# Formation energy, volume per atom and density of crystals of space group R-3m

PBE+D3(BJ) calculations in VASP 6.6.1 gave the formation energy, volume per atom and density listed here for 7 crystals of space group R-3m. The mean atomic mass column is derived from the formula, not computed.

| crystal | formation energy (eV/atom) | mean atomic mass (u) | volume per atom (Å³) | density (g/cm³) |
|---|---|---|---|---|
| Mo4S3 | -0.199 | 68.57 | 15.2 | 7.488 |
| In4Te3 | -0.253 | 120.30 | 30.0 | 6.669 |
| La2TeI2 | -1.700 | 131.84 | 37.3 | 5.862 |
| AsP3 | 0.014 | 41.96 | 17.0 | 4.099 |
| BiTe | -0.097 | 168.29 | 32.0 | 8.732 |
| Sr2N | -0.633 | 63.08 | 28.6 | 3.659 |
| Nb3Br8 | -1.154 | 83.45 | 25.2 | 5.509 |

A higher mean atomic mass tends to go with a higher density. Compare La2TeI2 and Mo4S3: the mean atomic mass of La2TeI2 is higher (131.84 u against 68.57 u), but its density is lower (5.862 g/cm³ against 7.488 g/cm³). La2TeI2 has the heavier atoms, yet it is less dense than Mo4S3. Each atom occupies 37.3 Å³, against 15.2 Å³ in Mo4S3, and that difference in volume decides the density. Crystals that contain tellurium (3 in the table) average 7.088 g/cm³ in density, the rest 5.189 g/cm³. BiTe tops the table in density with 8.732 g/cm³, while Sr2N is at the bottom with 3.659 g/cm³.